Each row is one of 8 crystals of space group P-3m1. The columns give the density, bulk modulus and shear modulus. These were calculated in MACE with MACE-MPA-0+D3(BJ).

| crystal | density (g/cm³) | bulk modulus (GPa) | shear modulus (GPa) |
|---|---|---|---|
| SiSn3Se8 | 5.72 | 29.7 | 17 |
| K3TaSb2O9 | 5.93 | 158.0 | 111 |
| ZrHf4Ti3S16 | 4.87 | 39.7 | 25 |
| NaLiS2 | 2.12 | 33.4 | 11 |
| LaYAl2O6 | 4.97 | 153.8 | 51 |
| Lu2GaInO6 | 7.83 | 151.2 | 24 |
| Ba3Zr2TiO9 | 6.06 | 157.6 | 91 |
| BaSr2Ti3O9 | 5.40 | 180.4 | 113 |

- The shear modulus and the bulk modulus tend to rise together. A higher shear modulus mostly goes with a higher bulk modulus.
- One exception is SiSn3Se8. It has a higher shear modulus than NaLiS2 (17 GPa against 11 GPa), but a lower bulk modulus (29.7 GPa against 33.4 GPa).
- The largest value of the bulk modulus is 180.4 GPa, for BaSr2Ti3O9. The smallest is 29.7 GPa, for SiSn3Se8.
- Mean bulk modulus of the 5 crystals that contain oxygen: 160.2 GPa. Mean bulk modulus of the others: 34.3 GPa.